**Calculated mean nearest-neighbour distances of crystals of two elements**

Using UPET at the PET-OMAD-S level, we obtained the mean nearest-neighbour distances of 13 crystals of two elements, as listed below. The mean atomic mass is not a calculated quantity but follows directly from the chemical formula.

\begin{tabular}{lrr}
\hline
crystal & mean nearest-neighbour distance (Å) & mean atomic mass (u) \\
\hline
SiC (R-3m) & 1.74 & 20.0 \\
CaF2 (fluorite) & 2.35 & 26.0 \\
ScN (WC type) & 2.26 & 29.5 \\
TiAl (CsCl type) & 2.73 & 37.4 \\
Mg5Ag (R32) & 3.05 & 38.2 \\
Fe2Si3 (P-4c2) & 2.20 & 39.2 \\
Ga4C3 (R-3m) & 2.01 & 45.0 \\
ZrN (NiAs type) & 2.27 & 52.6 \\
BaSi2 (P4\_132) & 2.74 & 64.5 \\
Ge5As3 (Pm-3m) & 2.67 & 73.5 \\
SnBi (rock salt) & 3.13 & 163.8 \\
PbTe (P6\_3/mmc) & 3.15 & 167.4 \\
TlBi (CsCl type) & 3.37 & 206.7 \\
\hline
\end{tabular}

With few exceptions, the mean nearest-neighbour distance is larger where the mean atomic mass is higher. Exceptions do occur. Ga4C3 has a higher mean atomic mass than CaF2 (45.0 u against 26.0 u), yet its mean nearest-neighbour distance is smaller (2.01 Å against 2.35 Å). Nor does the tendency hold for ZrN and TiAl. Here the mean atomic mass of ZrN, 52.6 u, is higher than the 37.4 u of TiAl, but the corresponding mean nearest-neighbour distance values are 2.27 Å and 2.73 Å, so the mean nearest-neighbour distance of ZrN is smaller. Among the crystals listed, the largest mean nearest-neighbour distance is found for TlBi, at 3.37 Å, while SiC has the smallest, at 1.74 Å.